Using the unnamed code at the PBE level, we calculated the density and volume per atom of 14 crystals that contain antimony. The results are tabulated below. The mean atomic mass column is taken from the formula rather than from the calculations.

```
crystal             density (g/cm³)  mean atomic mass (u)  volume per atom (Å³)
Sn2Sb (P6/mmm)                 7.18                119.73                  27.7
PdSb3 (P6_3/mmc)               7.51                117.93                  26.1
In5Sb (F-43m)                  6.61                115.98                  29.1
Ru3Sb5 (Pm-3m)                 8.68                114.00                  21.8
CuSb3 (Cu3Au type)             7.35                107.21                  24.2
Al3InSb4 (P-4m2)               4.48                 85.35                  31.6
SbS (rock salt)                5.26                 76.91                  24.3
SbS (I4/mmm)                   5.28                 76.91                  24.2
Ge2SbO (P6/mmm)                5.70                 70.75                  20.6
Sc5SbSe2 (P6/mmm)              2.59                 63.06                  40.4
SbS2 (Pnnm)                    4.08                 61.96                  25.2
Ga3SbN2 (P6mm)                 6.17                 59.82                  16.1
Sb2P3H (P6/mmm)                4.58                 56.24                  20.4
Si3Sb (Cu3Au type)             4.59                 51.50                  18.6
```

Of the crystals listed, Ru3Sb5 has the highest density (8.68 g/cm³) and Sc5SbSe2 the lowest (2.59 g/cm³). Crystals with a higher density generally have a higher mean atomic mass as well, although the trend is not without exceptions. The tendency does not hold for Ga3SbN2 and Al3InSb4. The density is 6.17 g/cm³ for Ga3SbN2 and 4.48 g/cm³ for Al3InSb4, while the mean atomic mass is 59.82 u and 85.35 u respectively, so the mean atomic mass of Ga3SbN2 is lower. The heavier atoms of Al3InSb4 are outweighed by the space they occupy: the volume per atom is 31.6 Å³ for Al3InSb4 and 16.1 Å³ for Ga3SbN2. This is why Al3InSb4 is less dense than Ga3SbN2. Si3Sb and Sc5SbSe2 provide a further counter-example. The density is higher for Si3Sb than for Sc5SbSe2, at 4.59 g/cm³ and 2.59 g/cm³ respectively, whereas the mean atomic mass of Si3Sb (51.50 u) is lower than that of Sc5SbSe2 (63.06 u). Density is the mean atomic mass divided by the volume per atom, so Sc5SbSe2 can be less dense than Si3Sb despite its heavier atoms. Each atom of Sc5SbSe2 occupies 40.4 Å³, compared with 18.6 Å³ for Si3Sb.